### The band gaps of crystals that contain gallium from calculations

For 10 crystals that contain gallium, we compute the band gaps with PBE, using FLEUR MaX-R8.1, and collect the results in the table below. For the geometry, we rely on a prior relaxation with PBEsol. We obtain the mean atomic mass from the formula, not from the calculations.

| crystal | structure | mean atomic mass (u) | band gap (eV) |
|---|---|---|---|
| LiGa2Ru | Heusler | 61.9 | 0.00 |
| Ga2Hg | antifluorite | 113.3 | 0.00 |
| V3Ga | Pm-3n | 55.6 | 0.00 |
| GaTlAsP | R3m | 95.0 | 0.00 |
| Ga4C3 | R-3m | 45.0 | 0.28 |
| Sc5GaN6 | C2/m | 31.5 | 0.31 |
| Ga3InN4 | Cm | 47.5 | 1.03 |
| Al2Ga2AsP3 | Pm | 45.2 | 1.25 |
| GaAlN2 | Pmc2_1 | 31.2 | 3.05 |
| Zn2Al3GaO8 | R-3m | 29.2 | 3.65 |

- The mean atomic mass is almost the same for Sc5GaN6 (31.5 u) and GaAlN2 (31.2 u). Their band gaps, 0.31 eV and 3.05 eV, are clearly different.
- Crystals with a higher mean atomic mass tend to have a smaller band gap.
- The trend breaks for Ga3InN4 and Ga4C3. Although the mean atomic mass of Ga3InN4 is higher (47.5 u, compared with 45.0 u for Ga4C3), the band gap of Ga3InN4 is larger (1.03 eV, compared with 0.28 eV).
- The 3 crystals that contain aluminium have a mean band gap of 2.65 eV, while the others average 0.23 eV.

Measured band gaps are usually larger than those that PBE predicts.